## A table of crystals that contain oxygen with their volume per atom and band gap

This table holds calculated volume per atom and band gap for 9 crystals that contain oxygen. The method was r2SCAN, run in the unnamed plane-wave code.

```
crystal        structure  volume per atom (Å³)  band gap (eV)
Sr2MnMoO6          Fm-3m                 12.45          0.000
LiCu7O4             C2/m                 12.63          1.129
TaNbO5            Pmc2_1                 17.26          3.241
TiTa2RuPb4O12     I4/mmm                 12.87          0.000
PbO2                Pbcn                 13.70          0.000
MgZnBi4O12            Pm                 13.24          0.400
MoTeO6              P4cc                 13.07          0.774
TaPb2BiO6         P4/mmm                 15.20          0.000
GeSn3O8             P2/m                 11.37          1.760
```

Sorting by volume per atom does not sort by band gap. In this set they seem unrelated. For the 3 crystals that contain lead, the band gap averages 0.000 eV. For all the others it averages 1.217 eV.

Not all of these crystals are known to be makeable. Some exist only on paper, and these calculations do not settle the matter.